**Results for crystals of space group Pm: effective electron masses**

We calculate the effective electron masses of 8 crystals of space group Pm with PBEsol in VASP, and the table below gives the results. The mean atomic mass does not come from the calculations: it follows from the formula.

```
crystal	electron mass (mₑ)	mean atomic mass (u)
MgZn3Cd4Te5Se3	0.076	96.6
MgZn3Te2Se2	0.104	79.2
Mg2Zn2Te2SeS	0.154	68.2
AlGaIn5BP8	0.220	58.1
HfSiSn2O8	0.313	47.7
K2La2Si3CO12	0.696	32.2
Y4S3O3	0.964	50.0
Ta2NbVO10	2.833	47.6
```

The mean atomic mass tends to fall as the effective electron mass rises: where the effective electron mass is larger, the mean atomic mass is mostly lower. The tendency does not hold for Y4S3O3 and HfSiSn2O8. Although Y4S3O3 has the larger effective electron mass of the two, 0.964 mₑ against 0.313 mₑ, its mean atomic mass of 50.0 u is higher than the 47.7 u of HfSiSn2O8. The effective electron mass ranges from 0.076 mₑ for MgZn3Cd4Te5Se3 to 2.833 mₑ for Ta2NbVO10. The mean effective electron mass comes to 1.202 mₑ for the 4 crystals that contain oxygen and to 0.139 mₑ for the others. The results say nothing about whether all of these crystals can be made. Some of them exist only on paper.